**Crystals that contain titanium and their calculated formation energy and volume per atom**

In the table below are the formation energy and volume per atom of 8 crystals that contain titanium. These values were not taken from elsewhere but calculated by us with PET-OMat-S in UPET. Calculations of this kind do not show whether all of these crystals can actually be made, and some of them exist only on paper.

```
crystal     structure  formation energy (eV/atom)  volume per atom (Å³)
HfTi2NbN4        P2/m                      -1.574                  10.5
Zr3Ti4N7         Immm                      -1.748                  10.8
HfTiNbN3         I4mm                      -1.519                  10.9
Ti3Si3N8           R3                      -1.104                  11.3
HfTiC2           C2/m                      -0.888                  11.4
TiC               R3m                      -0.009                  13.6
TiTaSi2Ge2       F222                      -0.400                  15.4
TiGa6W           C2/m                      -0.127                  15.6
```

The largest volume per atom in the table belongs to TiGa6W (15.6 Å³), and the smallest to HfTi2NbN4 (10.5 Å³). In most cases, the crystals whose formation energy is higher are also those whose volume per atom is larger.

This tendency does not hold everywhere. HfTi2NbN4 has a higher formation energy than Zr3Ti4N7 (-1.574 eV/atom against -1.748 eV/atom), yet its volume per atom of 10.5 Å³ is smaller than the 10.8 Å³ of Zr3Ti4N7. For the rest of the table the mean volume per atom is 14.0 Å³, whereas for the 4 crystals that contain nitrogen it is 10.9 Å³.